**Crystals of four elements: density, band gap and formation energy**

Calculations with RPBE+D3 in VASP 6.6.1 supply the density, band gap and formation energy of 13 crystals of four elements, and these values make up the table below.

```
crystal	structure	density (g/cm³)	band gap (eV)	formation energy (eV/atom)
AlGaIn2S6	P-6m2	4.0	0.315	-0.695
Mg2Zn4Te3Se3	P3m1	4.7	0.800	-0.672
ZnCdSn2O6	R3	6.7	1.204	-1.488
ZnCdSiS4	Imma	4.1	0.774	-0.564
MgZn2CdSe4	Pm	4.8	1.338	-0.773
In6Sb3AsP2	P31m	5.2	0.000	-0.140
KLiH2Se2	P-4m2	2.5	2.326	-0.559
ZnCdGeS4	Imma	4.4	0.172	-0.455
Mg2Hg4Te3Se3	P3m1	6.4	0.000	-0.322
MgZn2CdS4	Pm	3.8	2.102	-0.933
In6Sb3As2P	P31m	5.3	0.000	-0.151
Ag3Bi2SbS6	P-3m1	6.6	0.296	-0.303
AlGaIn2Se6	P-6m2	5.3	0.000	-0.508
```

For the 4 crystals that contain indium, the mean band gap amounts to 0.079 eV, compared with 1.001 eV for the remainder of the table. The band gap and the formation energy tend to move in opposite directions: where the band gap is larger, the formation energy is mostly lower. One exception is KLiH2Se2. Its band gap of 2.326 eV exceeds the 0.315 eV of AlGaIn2S6, while its formation energy, at -0.559 eV/atom, is higher than that of AlGaIn2S6, at -0.695 eV/atom. A further exception should be recorded. Of Ag3Bi2SbS6 and AlGaIn2Se6, it is Ag3Bi2SbS6 that has the larger band gap (0.296 eV, compared with 0.000 eV for AlGaIn2Se6). Nevertheless, its formation energy is higher, with -0.303 eV/atom for Ag3Bi2SbS6 and -0.508 eV/atom for AlGaIn2Se6.